## Point defects in crystals that contain selenium: calculated gap between filled and empty levels and defect formation energy

The gap between filled and empty levels and defect formation energy given below for 12 point defects in crystals that contain selenium come from calculations with PBEsol in VASP.

| crystal | crystal structure | defect | gap between filled and empty levels (eV) | defect formation energy (eV) |
|---|---|---|---|---|
| VCu3Se4 | P-43m | V vacancy, cell of 31 atoms | 0.00 | 4.805 |
| ZrSe2 | P2_1/c | Se vacancy (4-fold site), cell of 23 atoms | 0.00 | 1.087 |
| Ge2SnTe2Se | P3m1 | Te interstitial, cell of 25 atoms | 0.00 | 2.653 |
| SnSeS | Imma | Sn-on-Se antisite, cell of 24 atoms | 0.00 | 0.883 |
| In2Cu2SeS3 | C2 | Se-on-S antisite (site 2 of 2), cell of 32 atoms | 0.04 | 0.241 |
| KFeSe2 | C2/c | Fe vacancy, cell of 31 atoms | 0.09 | 2.140 |
| ZnCd3Se4 | P-43m | Cd-on-Zn antisite, cell of 32 atoms | 0.61 | 0.189 |
| ZnCdSeS | Pmm2 | Zn-on-Cd antisite, +0.75% biaxial strain in the (100) plane, cell of 32 atoms | 0.83 | -0.230 |
| Zn4CdSe5 | R3m | Se vacancy (site 3 of 5), cell of 29 atoms | 1.02 | 3.571 |
| Zn4Te3Se | P-4m2 | Se vacancy, cell of 31 atoms | 1.33 | 3.216 |
| MgZnSeS | P3m1 | Se-on-S antisite (site 3 of 3), cell of 48 atoms | 1.79 | 0.209 |
| MgSe | wurtzite | Se vacancy, cell of 35 atoms | 1.81 | 1.465 |

No consistent trend links the defect formation energy to the gap between filled and empty levels in these data.

Defect energies are given for neutral defects, with the pure elements as the source and sink of atoms.